Electron mean free path at 300 K, bulk modulus and phonon-limited resistivity at 300 K in a set of crystals of space group I-4m2 that contain carbon

For 13 crystals of space group I-4m2 that contain carbon, the electron mean free path at 300 K, bulk modulus and phonon-limited resistivity at 300 K were calculated with PBEsol, using the unnamed plane-wave code, and are listed in the table.

```
crystal	electron mean free path at 300 K (nm)	bulk modulus (GPa)	resistivity from phonons at 300 K (μΩ cm)
Ti2Mo2CN	1.73	207.08	79
TiWC	3.66	231.23	45
VMoC	2.89	231.03	44
VWC	2.87	249.03	43
TiMoC	3.87	211.58	42
ZrTi2WC4	3.63	289.94	40
Ti4CN2	3.13	240.55	38
Nb4CN2	3.18	290.29	37
Ta2Mo2CN	4.67	282.90	28
WMoC	5.88	318.07	22
HfTaNb2C4	4.86	309.06	21
TiTaNb2C4	5.02	315.66	18
TiTa2NbC4	5.21	321.10	17
```

At 321.10 GPa, the bulk modulus of TiTa2NbC4 is the highest in the set. At the other end is Ti2Mo2CN, with 207.08 GPa. On the whole, the bulk modulus and the phonon-limited resistivity at 300 K move in opposite directions: a higher bulk modulus mostly goes with a lower phonon-limited resistivity at 300 K. For TiWC and TiMoC, the relation is reversed. The bulk modulus of TiWC is higher (231.23 GPa against 211.58 GPa), but its phonon-limited resistivity at 300 K is higher (45 μΩ cm against 42 μΩ cm). Taking only the 4 crystals that contain niobium, the bulk modulus averages 309.03 GPa. The remaining crystals average 251.27 GPa.